# Table of volume per atom and phonon-limited resistivity at 300 K for crystals that contain rhodium

The 12 crystals that contain rhodium in the table come with their volume per atom and phonon-limited resistivity at 300 K. These are PBEsol results from the unnamed code.

| crystal | volume per atom (Å³) | resistivity from phonons at 300 K (μΩ cm) |
|---|---|---|
| AlRh2W (P4/mmm) | 13.76 | 8 |
| TaRh6Mo (P-6m2) | 14.01 | 13 |
| BaRh2As2 (I4/mmm) | 20.64 | 35 |
| Rh2Ir (Immm) | 13.67 | 6 |
| Ta3Rh (Pm-3n) | 16.68 | 26 |
| HfRh3 (Cu3Au type) | 14.77 | 12 |
| Al2RhIr (Heusler) | 13.25 | 5 |
| Nb3Rh (Pm-3n) | 16.66 | 49 |
| Rh7Sn (Fm-3m) | 14.14 | 9 |
| PdRhO2 (R-3m) | 11.80 | 10 |
| ScRh3B (Pm-3m) | 13.49 | 25 |
| Rh3Sn2S2 (R-3m) | 17.34 | 157 |

Of all entries, BaRh2As2 has the largest volume per atom, 20.64 Å³. PdRhO2 has the smallest one, 11.80 Å³. Crystals with a higher phonon-limited resistivity at 300 K mostly have a larger volume per atom as well. ScRh3B and Rh7Sn go against this tendency. ScRh3B has the higher phonon-limited resistivity at 300 K (25 μΩ cm against 9 μΩ cm), but its volume per atom is smaller (13.49 Å³ against 14.14 Å³). Likewise, PdRhO2 and Rh2Ir do not follow the tendency. The phonon-limited resistivity at 300 K is higher for PdRhO2 (10 μΩ cm) than for Rh2Ir (6 μΩ cm). The volume per atom of PdRhO2 is nonetheless smaller (11.80 Å³ vs. 13.67 Å³).